# Band gap and effective electron mass of crystals of three elements

The table below gives the band gap and effective electron mass for 9 crystals of three elements, all of them calculated with r2SCAN+D4 in VASP 6.6.1. The crystal structures were relaxed beforehand with PBEsol.

| crystal | structure | band gap (eV) | electron mass (mₑ) |
|---|---|---|---|
| CsAuI3 | I4/mmm | 0.5 | 0.15 |
| Cu3AgO2 | R-3m | 0.9 | 1.11 |
| CsAuCl3 | I4/mmm | 0.6 | 0.18 |
| Li5BrCl4 | R-3m | 6.2 | 0.49 |
| Cu2AgBr3 | I-4m2 | 0.8 | 0.18 |
| Al2In3P5 | I-4m2 | 1.7 | 0.26 |
| CsAuBr3 | I4/mmm | 0.4 | 0.12 |
| AlIn2N3 | Imm2 | 1.0 | 0.13 |
| LiCu3O2 | R-3m | 1.5 | 1.28 |

Crystals with a larger effective electron mass tend to have a larger band gap as well, although the trend is not strict. This does not hold for CsAuCl3 and AlIn2N3. Although CsAuCl3 has the larger effective electron mass (0.18 mₑ against 0.13 mₑ), its band gap (0.6 eV) is smaller than that of AlIn2N3 (1.0 eV). In the series CsAuCl3 0.6 eV, CsAuBr3 0.4 eV, CsAuI3 0.5 eV, where only one element changes down a group, the band gap does not change in one direction throughout.